The table collects the calculated minimum optical phonon frequency and mean nearest-neighbour distance of 7 crystals of three elements, obtained with PBEsol as implemented in the unnamed code.

```
crystal   structure  min. optical phonon at Γ (cm⁻¹)  mean nearest-neighbour distance (Å)
LaYO3           R3c                            122.1                                 2.26
GeSb2Se4      I-4m2                           -107.9                                 2.79
AlIn3As4      P-43m                             47.7                                 2.53
GaAl3As4       Amm2                             62.1                                 2.45
TaWGe        P4/nmm                             80.2                                 2.63
AuSnAs           C2                             40.0                                 2.54
Ca4As2S        P3m1                            -65.5                                 2.73
```

Values of the minimum optical phonon frequency range from -107.9 cm⁻¹ for GeSb2Se4 to 122.1 cm⁻¹ for LaYO3. Across the table, a larger mean nearest-neighbour distance mostly coincides with a lower minimum optical phonon frequency. Counter to the trend, TaWGe shows a minimum optical phonon frequency of 80.2 cm⁻¹, which is higher than the 47.7 cm⁻¹ found for AlIn3As4, even though TaWGe has the larger mean nearest-neighbour distance (2.63 Å against 2.53 Å).

By convention, imaginary phonon frequencies are reported here with a negative sign. Any such value means that the structure is not stable in this form.